Computed values for films with (11-20) faces that contain tin: ionisation energy, minimum direct gap and electron affinity

Using GPAW with PBEsol, the ionisation energy, minimum direct gap and electron affinity were calculated for 14 films with (11-20) faces that contain tin, and the results are gathered in the table. All calculations start from structures that had already been relaxed with PBE.

| crystal | crystal structure | film | ionisation energy (eV) | minimum direct gap (eV) | electron affinity (eV) |
|---|---|---|---|---|---|
| MgSnN2(11-20) | P3m1 | 8.6 Å | 5.112 | 0.188 | 4.927 |
| SiSnC2(11-20) | P6_3mc | 8.4 Å | 4.758 | 0.359 | 4.400 |
| SnGeSiC(11-20) | R3m | 7.5 Å | 4.473 | 0.262 | 4.305 |
| GeSnTeSe(11-20) | R3m | 19.1 Å | 4.700 | 0.477 | 4.223 |
| CdSnSb2(11-20) | R3m | 4.7 Å | 4.855 | 0.750 | 4.120 |
| GeSn(11-20) | R-3m | 8.8 Å, H-capped | 4.378 | 0.286 | 4.091 |
| GeSn2Te2Se(11-20) | P3m1 | 6.5 Å | 4.698 | 0.922 | 4.055 |
| GeSn2C(11-20) | R3m | 7.9 Å | 4.160 | 0.307 | 4.010 |
| CdSnTe3(11-20) | R3m | 4.4 Å | 4.974 | 1.175 | 3.909 |
| Sn3Te2Se(11-20) | P-3m1 | 8.9 Å | 4.519 | 0.690 | 3.866 |
| Si5Sn(11-20) | P3m1 | 8.0 Å, H-capped | 4.680 | 1.109 | 3.571 |
| SiGeSn2(11-20) | R3m | 4.3 Å, H-capped | 5.002 | 1.887 | 3.354 |
| Si3Sn(11-20) | R3m | 6.1 Å, H-capped | 4.726 | 1.453 | 3.273 |
| Si2GeSn(11-20) | R3m | 6.2 Å, H-capped | 4.658 | 1.424 | 3.234 |

Looking down the table, the crystals with a larger electron affinity mostly show a smaller minimum direct gap. Still, there are departures from the trend, such as CdSnSb2(11-20) and GeSn2C(11-20). Here CdSnSb2(11-20) has the larger electron affinity, at 4.120 eV against 4.010 eV, while its minimum direct gap is larger, at 0.750 eV against 0.307 eV. A similar case is SiSnC2(11-20) compared with GeSn(11-20). Although the electron affinity of SiSnC2(11-20) is larger (4.400 eV versus 4.091 eV), its minimum direct gap is larger, at 0.359 eV compared with 0.286 eV. On average, the minimum direct gap comes to 0.309 eV for the 3 crystals that contain carbon and to 0.942 eV for the others.